The table below lists the band gap, surface energy and work function of 10 films with (11-20) faces, calculated with PBE in Quantum ESPRESSO.

| crystal | crystal structure | film | band gap (eV) | surface energy (J/m²) | work function (eV) |
|---|---|---|---|---|---|
| ScAl2InN4(11-20) | R-3m | 4.6 Å | 0.0 | 2.32 | 4.49 |
| CaSi2(11-20) | CdI2 type | 9.7 Å | 0.0 | 0.78 | 3.95 |
| Zr4C3N(11-20) | R-3m | 6.6 Å | 0.0 | 3.01 | 3.03 |
| NiAs(11-20) | NiAs type | 7.3 Å | 0.0 | 0.89 | 4.90 |
| Al3CuAg(11-20) | P3m1 | 8.5 Å | 0.0 | 0.79 | 4.41 |
| LuScBiSb(11-20) | R3m | 8.6 Å | 0.0 | 0.94 | 4.04 |
| RhRu(11-20) | R-3m | 6.7 Å | 0.0 | 2.65 | 4.39 |
| FeNi2Pt(11-20) | P-6m2 | 7.9 Å | 0.0 | 1.98 | 4.66 |
| Al5Ni2(11-20) | R-3m | 5.7 Å | 0.0 | 1.30 | 4.27 |
| NaNbO2(11-20) | P6_3/mmc | 4.5 Å | 0.0 | 1.68 | 2.73 |

Of the crystals in the table, Zr4C3N(11-20) has the highest surface energy at 3.01 J/m², and CaSi2(11-20) the lowest at 0.78 J/m². Sorting the crystals by surface energy does not bring out any consistent trend in the work function.